Unnamed-code calculations with HSE06 gave the net spin moments per atom of the 11 crystals that contain oxygen tabulated below. Structures had been relaxed with PBE+D3(BJ) before these calculations. The mean atomic mass is not calculated but follows from the formula.

| crystal | structure | mean atomic mass (u) | net moment per atom (μB) |
|---|---|---|---|
| NaTiWO4 | P3m1 | 45.53 | 0.116 |
| CoNiO4 | P2/m | 30.27 | 0.167 |
| RuBiO3 | R-3 | 71.61 | 0.200 |
| Co5SbO12 | C2/m | 33.80 | 0.222 |
| Zn3Cu5O8 | P4mm | 40.12 | 0.240 |
| RuWO4 | P-6m2 | 58.15 | 0.307 |
| MnCo5O12 | C2/m | 30.09 | 0.444 |
| FeCoO4 | P2/m | 29.80 | 0.500 |
| Sr2CdFe2Sb2O8 | I4/mmm | 51.39 | 0.534 |
| Sr2CaFe2Sb2O8 | I4/mmm | 46.57 | 0.552 |
| Sr3Fe2Br2O5 | I4/mmm | 51.20 | 0.833 |

Knowing the net spin moment per atom says little here about the mean atomic mass.